## Calculated volume per atom and band gap for crystals that contain oxygen

For this exercise we calculated the volume per atom and band gap of 19 crystals that contain oxygen with PBEsol, using the unnamed plane-wave code, and collected the results in the table.

```
crystal              volume per atom (Å³)  band gap (eV)
Si3SnO8 (R3m)                       19.50           3.23
LuNb4AgO12 (P-1)                    17.26           2.29
CaGeCO (P3m1)                       16.77           0.00
Cs2NbW2SbO12 (C2/m)                 15.44           2.94
Ba2MgTeO6 (Fm-3m)                   13.31           2.14
BaHfSn2O7 (Imma)                    13.27           2.22
Hf2TiVO8 (Cm)                       12.93           0.00
TiNbPb2O6 (Pmm2)                    12.67           0.00
HfCdO3 (R3c)                        12.66           2.46
V2Pb3O7 (I4/mmm)                    12.48           0.00
Ti4CO (I4_1md)                      12.34           0.00
SnC2O6 (C222)                       12.00           2.34
MgZn2O3 (I-4m2)                     11.80           1.39
Sr2CaTi3O9 (P4/mmm)                 11.63           1.86
Zn2Cd3O5 (R-3m)                     11.56           0.00
Hf2SiSnO8 (Cmm2)                    11.16           2.89
Gd2TiCoO6 (Fm-3m)                   10.80           0.00
Li4TiCO6 (C2)                        9.88           4.18
Li2FeCoO4 (I-4m2)                    7.99           0.00
```

- The volume per atom does not follow the band gap in any recognisable way in this set.
- Split the table into the 3 crystals that contain niobium and the rest. The mean volume per atom is 15.12 Å³ in the first group and 12.51 Å³ in the second.
- The volume per atom ranges from 7.99 Å³ for Li2FeCoO4 to 19.50 Å³ for Si3SnO8.

Band gaps from PBEsol tend to come out smaller than measured values.